Table of formation energy, density and mean nearest-neighbour distance for crystals that contain mercury

Calculated here with PET-OMAD-S in UPET: formation energy, density and mean nearest-neighbour distance of 6 crystals that contain mercury, one row per crystal.

```
crystal	structure	formation energy (eV/atom)	density (g/cm³)	mean nearest-neighbour distance (Å)
Cd3HgS4	P3m1	-0.5225	5.6	2.5265
Cd3HgS4	Cm	-0.5212	5.6	2.5249
Zn3Cd2Hg3S8	P3m1	-0.5084	5.8	2.4127
HgSnSe2	P4/mmm	-0.2907	8.2	2.8801
Zn2Hg4Te3Se2S	Pm	-0.2601	7.3	2.5665
HgAs2	I4_122	0.0555	7.6	2.5353
```

There is a general tendency for a higher density to come with a higher formation energy. Not every pair follows the tendency. The density of HgSnSe2 is higher than that of Zn2Hg4Te3Se2S (8.2 g/cm³ versus 7.3 g/cm³), while its formation energy of -0.2907 eV/atom is lower than the -0.2601 eV/atom of Zn2Hg4Te3Se2S. Averaged over the 3 crystals that contain cadmium, the density is 5.7 g/cm³. The remaining crystals average 7.7 g/cm³.